The table lists the volume per atom and Young's modulus of 17 crystals of space group Imm2, calculated with PET-MAD-S 1.6 in UPET. The calculations say nothing about whether all of these crystals can be made. Some of them have so far only been described on paper.

```
crystal      volume per atom (Å³)  Young's modulus (GPa)
W3Si5Ge                     13.61                    391
Al3AsPN                     17.17                    150
SnPb2C3                     17.84                    156
GeSn5C4                     17.88                    159
Al2BAsP2                    18.19                    150
Si5Ge2Sn2C                  20.90                    116
Al2InAsP2                   22.95                     97
AlGa2SbP2                   22.99                    100
Ca2MgZnPd                   23.80                     50
Cu2SiTe3                    26.12                     63
SiGe3Sn2                    26.12                     82
In5AsP4                     26.24                     74
Ga2InSbAs2                  26.48                     78
Ba2SiGe3                    27.41                     62
ZnCd4Se5                    27.50                     47
AlIn2SbAs2                  28.62                     67
Zn3Cd2Te4Se                 29.82                     52
```

The Young's modulus mostly runs against the volume per atom: crystals with a larger volume per atom generally show a lower Young's modulus. Compare Ga2InSbAs2 with Ca2MgZnPd: the volume per atom is larger for Ga2InSbAs2 (26.48 Å³) than for Ca2MgZnPd (23.80 Å³), while the Young's modulus of Ga2InSbAs2 (78 GPa) is higher than that of Ca2MgZnPd (50 GPa). This is an exception to the tendency. The Young's modulus ranges from 47 GPa for ZnCd4Se5 to 391 GPa for W3Si5Ge. Among the crystals, 3 contain zinc. Their mean Young's modulus is 50 GPa, while the other crystals have a mean of 125 GPa.